Bulk modulus, volume per atom and Debye temperature of crystals of space group Pm that contain silver

Calculations with PET-OMat-S in UPET gave bulk modulus, volume per atom and Debye temperature for 13 crystals of space group Pm that contain silver, as tabulated below.

```
crystal        bulk modulus (GPa)  volume per atom (Å³)  elastic Debye temperature (K)
Cs3KAg2Sb2                     13                42.018                         105.68
CsK3Ag2Bi2                     14                39.751                         107.22
Cs3KAg2As2                     13                37.063                         112.15
CuAg3P4Se4                     51                22.480                         211.84
InCuAg4Sn2                     62                20.025                         149.64
CuAg5Sn2                       75                18.689                         166.21
CuAg3Pd2Sn2                   101                17.453                         183.79
NiCu4AgBi2                     91                16.837                         204.56
CoAgPdSn                      106                16.378                         209.11
Ni2CuAg3Sn2                   101                16.175                         173.67
NiCu2Ag2PdSn2                 108                16.079                         218.66
In2NiCu4Ag                    110                14.800                         244.18
Ti2Al2Cu3Ag                   118                14.710                         346.25
```

Values of volume per atom range from 14.710 Å³ for Ti2Al2Cu3Ag to 42.018 Å³ for Cs3KAg2Sb2. Crystals with a larger volume per atom mostly have a lower bulk modulus. The tendency does not hold for CsK3Ag2Bi2 and Cs3KAg2As2. With volume per atom values of 39.751 Å³ and 37.063 Å³, the bulk modulus of CsK3Ag2Bi2 is higher: 14 GPa against 13 GPa. The 3 entries that contain potassium have an average volume per atom of 39.611 Å³, compared with 17.363 Å³ for all other entries.